## Crystals that contain hafnium compared by band gap and effective electron mass

Calculated with PBE+U in VASP, the band gap and effective electron mass of 11 crystals that contain hafnium are collected in the table below. Before these calculations, all structures were relaxed using PBEsol.

| crystal | structure | band gap (eV) | electron mass (mₑ) |
|---|---|---|---|
| HfWO5 | Pmc2_1 | 0.772 | 1.8 |
| Mg2HfTiO6 | P4/mmm | 1.147 | 0.3 |
| HfMoO5 | Pmc2_1 | 0.622 | 2.1 |
| KYHf2O6 | I-42m | 4.153 | 1.4 |
| HfZnO3 | R32 | 3.764 | 0.4 |
| KEuHfNbO6 | F-43m | 1.011 | 0.4 |
| HfNiBi2O6 | R3 | 2.805 | 0.7 |
| Zr2HfTiO8 | Pm | 3.631 | 1.2 |
| HfTiPb2O6 | P4/mmm | 2.340 | 0.3 |
| Zr3HfO8 | Cm | 4.538 | 2.4 |
| Hf2WMoO10 | Pm | 0.631 | 2.3 |

Effective electron mass and band gap do not appear to be related in any clear way here. Of all entries, Zr3HfO8 has the largest band gap at 4.538 eV, while HfMoO5 has the smallest at 0.622 eV.

Calculations of this kind do not show whether all of these crystals can be made, and some exist only on paper.